We calculate the formation energy and minimum direct gap of 10 crystals that contain silicon with PBE+D3(BJ), running VASP 6.6.1, and collect the results in this table.

| crystal | formation energy (eV/atom) | minimum direct gap (eV) |
|---|---|---|
| SiO2 (P3_121) | -2.832 | 6.1 |
| ZnAl2SiO6 (P-3m1) | -2.384 | 0.6 |
| MgIn2SiO6 (P-6m2) | -1.991 | 0.7 |
| LiSiH3O3 (Pna2_1) | -1.405 | 4.9 |
| SiGeS4 (P-4m2) | -0.543 | 1.7 |
| SiSn3Se8 (P-3m1) | -0.326 | 0.7 |
| BaSiN2 (R3m) | -0.282 | 1.1 |
| SiP (Cmc2_1) | -0.145 | 1.2 |
| SiGe2P3 (Cm) | -0.049 | 0.4 |
| SiGe3C4 (P3m1) | 0.704 | 1.5 |

SiGe2P3 shows the smallest minimum direct gap (0.4 eV), while SiO2 shows the largest (6.1 eV). Across these crystals, the minimum direct gap and the formation energy do not relate in any obvious pattern.